The table below lists Poisson's ratio, maximum zone-centre phonon frequency without LO shift, shear modulus and density for 11 crystals of four elements, calculated with PET-OMat-S in UPET.

<table>
<tr><th>crystal</th><th>Poisson's ratio</th><th>max. phonon at Γ, no LO shift (cm⁻¹)</th><th>shear modulus (GPa)</th><th>density (g/cm³)</th></tr>
<tr><td>AlGa2Sb2P (Imm2)</td><td>0.2452</td><td>360.14</td><td>32.7</td><td>4.6</td></tr>
<tr><td>HfTi2WSi4 (Pm)</td><td>0.2566</td><td>443.86</td><td>95.4</td><td>7.8</td></tr>
<tr><td>TaWSi2Ge2 (C2)</td><td>0.2663</td><td>385.56</td><td>96.5</td><td>10.4</td></tr>
<tr><td>HfGeSn2N4 (Cm)</td><td>0.2743</td><td>750.86</td><td>44.2</td><td>7.1</td></tr>
<tr><td>GaIn4Sb2P3 (Imm2)</td><td>0.2762</td><td>295.26</td><td>26.0</td><td>5.0</td></tr>
<tr><td>Hf2NbAlO8 (Cmm2)</td><td>0.2796</td><td>793.37</td><td>102.4</td><td>7.1</td></tr>
<tr><td>Hf2NbVO8 (Cmm2)</td><td>0.3185</td><td>775.03</td><td>83.0</td><td>7.1</td></tr>
<tr><td>NaLiGa2Se4 (C222_1)</td><td>0.3299</td><td>305.42</td><td>10.5</td><td>3.7</td></tr>
<tr><td>Ti2Al2Cu3Ag (Pm)</td><td>0.3452</td><td>360.98</td><td>40.7</td><td>6.3</td></tr>
<tr><td>CoNiPCl (P3m1)</td><td>0.3776</td><td>423.04</td><td>16.8</td><td>4.9</td></tr>
<tr><td>CoMoSiGe (Pmm2)</td><td>0.3781</td><td>375.26</td><td>47.4</td><td>8.0</td></tr>
</table>

As a tendency, the crystals whose shear modulus is higher also show a higher density. An exception is found in Hf2NbAlO8 and CoMoSiGe: the shear modulus of Hf2NbAlO8 is higher (102.4 GPa against 47.4 GPa), but its density of 7.1 g/cm³ is lower than the 8.0 g/cm³ of CoMoSiGe. For the 3 entries that contain gallium, the mean shear modulus comes to 23.1 GPa. The rest of the table averages 65.8 GPa. Of all entries, Hf2NbAlO8 has the highest shear modulus (102.4 GPa) and NaLiGa2Se4 the lowest (10.5 GPa).